We calculated the Poisson's ratio and mean nearest-neighbour distance for 12 crystals that contain bismuth with LDA in CP2K. The results are given in the table.

| crystal | structure | Poisson's ratio | mean nearest-neighbour distance (Å) |
|---|---|---|---|
| Rb2BiAsO6 | Fm-3m | 0.1070 | 2.102 |
| SnBiSbTe4 | R3m | 0.2362 | 3.057 |
| Bi3SbS6 | R3m | 0.2382 | 2.749 |
| BiSbTeSe2 | R3m | 0.2472 | 2.897 |
| Bi2Sb2Te3S3 | R3m | 0.2505 | 2.900 |
| BiBrO | P4/nmm | 0.2562 | 2.601 |
| AlGaBiAs | I2_12_12_1 | 0.2567 | 2.516 |
| Al3Bi2As | P3m1 | 0.2669 | 2.574 |
| Al3GaBiAs3 | R3m | 0.2683 | 2.468 |
| GaBi | zinc blende | 0.2738 | 2.709 |
| Ga2InBi2P | I-4m2 | 0.3134 | 2.592 |
| BiSe | P2_1/c | 0.3372 | 2.730 |

We found no clear connection between Poisson's ratio and mean nearest-neighbour distance among these crystals. In this set, the mean nearest-neighbour distance ranged from 2.102 Å for Rb2BiAsO6 to 3.057 Å for SnBiSbTe4.